**Change in volume per atom and substitution energy for point defects in crystals that contain nitrogen**

This table holds calculated change in volume per atom and substitution energy for 6 point defects in crystals that contain nitrogen. The method was PBEsol, and the program was the unnamed code.

| crystal | crystal structure | defect | change in volume (%) | substitution energy (eV) |
|---|---|---|---|---|
| ZrHf2Ti2N5 | C2/m | Sn-doped, cell of 30 atoms | 2.289 | 6.07 |
| Al2GaInN4 | P-42m | Sn-doped, +1% biaxial strain in the (001) plane, cell of 32 atoms | 1.960 | 2.36 |
| Sc4InN3 | P6_3/mmc | Zr-doped, cell of 48 atoms | 0.107 | 0.32 |
| ZrTaNb2N4 | P3m1 | Ti-doped, cell of 32 atoms | -0.575 | -1.08 |
| TiMo3N4 | P-6m2 | Mn-doped, cell of 32 atoms | -0.726 | 0.83 |
| TaNbN2 | P-6m2 | V-doped, cell of 36 atoms | -0.996 | 0.12 |

Top of the range in substitution energy: Sn-doped ZrHf2Ti2N5, 6.07 eV. Bottom: Ti-doped ZrTaNb2N4, -1.08 eV. In most cases, where the substitution energy is higher, the change in volume per atom is larger. The trend fails for Mn-doped TiMo3N4 against Zr-doped Sc4InN3. Substitution energy: 0.83 eV and 0.32 eV. Change in volume per atom: -0.726 % and 0.107 %. The change in volume per atom of Mn-doped TiMo3N4 is smaller despite the higher substitution energy. The defects are neutral. Their energies are for atoms exchanged with the pure elements.